## Computed density and band gap across crystals that contain aluminium

The table below lists the density and band gap of 12 crystals that contain aluminium. All values were calculated with WC in SIESTA.

| crystal | density (g/cm³) | band gap (eV) |
|---|---|---|
| AlN (zinc blende) | 3.222 | 3.204 |
| GaAl3As4 (P-43m) | 4.010 | 1.082 |
| AlInAsP (Pmm2) | 4.235 | 1.098 |
| Al2CdS4 (I-4) | 3.150 | 2.883 |
| ScAlGaInS6 (R3) | 3.790 | 1.379 |
| Al5W (P6_322) | 5.786 | 0.000 |
| ZnAlInO4 (R3m) | 5.670 | 1.882 |
| AlCu3 (Cu3Au type) | 7.551 | 0.000 |
| AlCu (R-3m) | 5.619 | 0.000 |
| Al3InP4 (Amm2) | 3.023 | 1.280 |
| TaAl3 (I4/mmm) | 6.954 | 0.000 |
| AlCuS2 (Pmn2_1) | 3.481 | 0.370 |

As a rough rule in this set, the larger the band gap, the lower the density, with some pairs breaking the pattern. The trend does not hold for ZnAlInO4 compared with AlCuS2. Although ZnAlInO4 has the larger band gap, 1.882 eV against 0.370 eV, its density of 5.670 g/cm³ is higher than the 3.481 g/cm³ of AlCuS2.

Averaged over the 3 crystals that contain sulfur, the density is 3.474 g/cm³, compared with 5.119 g/cm³ for the rest. The density spans a range from 3.023 g/cm³ for Al3InP4 up to 7.551 g/cm³ for AlCu3, which mark the lowest and highest values in the set.